Below, 11 crystals of space group P4/mmm are listed together with their net spin moment per atom and density of states near the Fermi level. All values were computed in GPAW with PBE. The calculations were performed on structures relaxed beforehand with PBEsol.

| crystal | net moment per atom (μB) | DOS within 0.2 eV of the Fermi level (states/eV per atom) |
|---|---|---|
| Ba2FeMoO6 | 0.4 | 0.278 |
| Sr2TaRuO6 | 0.1 | 0.316 |
| Al3CoCu2 | 0.1 | 0.319 |
| Ga3Co2Ir | 0.1 | 0.389 |
| MnZn2Au | 0.7 | 0.441 |
| CrTlTe2 | 1.0 | 0.458 |
| Fe2CoPd5 | 1.2 | 0.655 |
| BaMnAu2 | 1.0 | 0.659 |
| Mn5Co4Pt | 2.1 | 0.748 |
| FePd6Pt | 0.6 | 1.126 |
| Co5NiRu2 | 0.8 | 1.318 |

Co5NiRu2 and Ba2FeMoO6 mark the two ends of the density of states near the Fermi level range, at 1.318 states/eV per atom and 0.278 states/eV per atom respectively. A larger net spin moment per atom is, for most entries, accompanied by a higher density of states near the Fermi level. Compared with FePd6Pt, CrTlTe2 combines a larger net spin moment per atom (1.0 μB versus 0.6 μB) with a lower density of states near the Fermi level (0.458 states/eV per atom versus 1.126 states/eV per atom), contrary to the tendency stated above. Fe2CoPd5 and Co5NiRu2 form another such case. With 1.2 μB, Fe2CoPd5 has a larger net spin moment per atom than Co5NiRu2 with 0.8 μB, but its density of states near the Fermi level is lower, at 0.655 states/eV per atom against 1.318 states/eV per atom.